# Quasiparticle mass enhancement and maximum instantaneous d-shell moment of crystals of the Cu3Au type that contain rhodium

For 6 crystals of the Cu3Au type that contain rhodium, the table gives quasiparticle mass enhancement and maximum instantaneous d-shell moment as calculated with PBEsol+DMFT in w2dynamics. The crystal structures were relaxed beforehand with another method, r2SCAN. DMFT describes the paramagnet at 600 K. The column of mean atomic mass follows from the formula alone.

| crystal | mean atomic mass (u) | mass enhancement | max. instantaneous moment of a d shell (μB) |
|---|---|---|---|
| VRh3 | 90 | 1.203 | 1.86 |
| CrRh3 | 90 | 2.876 | 2.83 |
| NbRh3 | 100 | 1.149 | 1.70 |
| TaRh3 | 122 | 1.127 | 1.26 |
| AuRh3 | 126 | 1.331 | 1.31 |
| Pt3Rh | 172 | 1.107 | 1.30 |

In most cases, the maximum instantaneous d-shell moment is larger where the quasiparticle mass enhancement is larger. TaRh3 runs against this: its quasiparticle mass enhancement is larger than that of Pt3Rh (1.127 against 1.107), yet its maximum instantaneous d-shell moment, 1.26 μB, is smaller than the 1.30 μB of Pt3Rh.